## A survey of density of states near the Fermi level, surface energy, work function and mean nearest-neighbour distance in films with (001) faces

For 10 films with (001) faces, the density of states near the Fermi level, surface energy, work function and mean nearest-neighbour distance were calculated with PBEsol, using VASP 6.6.1. The results are collected in the table that follows.

<table>
<tr><th>crystal</th><th>crystal structure</th><th>film</th><th>DOS within 0.2 eV of the Fermi level (states/eV per atom)</th><th>surface energy (J/m²)</th><th>work function (eV)</th><th>mean nearest-neighbour distance (Å)</th></tr>
<tr><td>HfN(001)</td><td>rock salt</td><td>13.5 Å</td><td>0.27</td><td>1.73</td><td>2.3</td><td>2.20</td></tr>
<tr><td>ScN(001)</td><td>rock salt</td><td>11.2 Å</td><td>0.02</td><td>1.34</td><td>3.6</td><td>2.19</td></tr>
<tr><td>Zr2Ag(001)</td><td>I4/mmm</td><td>6.0 Å</td><td>1.79</td><td>2.42</td><td>3.8</td><td>2.94</td></tr>
<tr><td>Ta(001)</td><td>bcc</td><td>19.7 Å</td><td>1.02</td><td>2.74</td><td>3.9</td><td>2.80</td></tr>
<tr><td>Li2AgSn2(001)</td><td>I4_1/amd</td><td>9.9 Å</td><td>0.52</td><td>1.09</td><td>4.0</td><td>2.73</td></tr>
<tr><td>CrSb2(001)</td><td>Pnnm</td><td>6.3 Å</td><td>0.58</td><td>0.97</td><td>4.2</td><td>2.62</td></tr>
<tr><td>In2AuSb2(001)</td><td>P2/c</td><td>8.6 Å</td><td>0.38</td><td>0.49</td><td>4.3</td><td>2.70</td></tr>
<tr><td>HfSi2(001)</td><td>Cmcm</td><td>5.5 Å</td><td>0.44</td><td>1.87</td><td>4.4</td><td>2.52</td></tr>
<tr><td>GaMo4S8(001)</td><td>F-43m</td><td>4.8 Å</td><td>0.37</td><td>0.57</td><td>4.8</td><td>2.30</td></tr>
<tr><td>Al3Rh2Ir(001)</td><td>C2/m</td><td>12.6 Å</td><td>0.29</td><td>2.02</td><td>5.0</td><td>2.53</td></tr>
</table>

Among these crystals, Al3Rh2Ir(001) has the largest work function, at 5.0 eV, and HfN(001) the smallest, at 2.3 eV. The surface energy does not appear to follow the work function in any recognisable way here.